Calculated ionisation energy, minimum direct gap and electron affinity: films that contain aluminium

Calculated ionisation energy, minimum direct gap and electron affinity are given here for 7 films that contain aluminium. The method is PBEsol, and the program is VASP 6.6.1.

| crystal | crystal structure | film | ionisation energy (eV) | minimum direct gap (eV) | electron affinity (eV) |
|---|---|---|---|---|---|
| AlInSe3(11-20) | R3c | 13.3 Å | 5.93 | 0.858 | 5.1 |
| AlGaO3(11-20) | R-3 | 7.3 Å | 7.07 | 2.343 | 4.7 |
| AlIn4Sb2P3(010) | R3m | 6.4 Å | 5.04 | 0.471 | 4.7 |
| AlIn2As3(100) | I-4m2 | 10.5 Å | 4.97 | 0.895 | 4.3 |
| Al4InSb5(11-20) | R3m | 4.4 Å | 5.09 | 1.434 | 3.8 |
| GaAlN2(110) | – | 10 Å, Al at the surface | 4.40 | 1.399 | 3.7 |
| YAlN2(11-20) | R-3m | 9.6 Å | 3.32 | 1.517 | 2.0 |

At 7.07 eV, AlGaO3(11-20) has the highest ionisation energy in the table. At the other end stands YAlN2(11-20), with 3.32 eV. The table shows a tendency. As the ionisation energy grows, the electron affinity mostly grows as well. One exception is AlGaO3(11-20). Its ionisation energy of 7.07 eV exceeds the 5.93 eV of AlInSe3(11-20). Its electron affinity, 4.7 eV, is nevertheless smaller than the 5.1 eV of AlInSe3(11-20).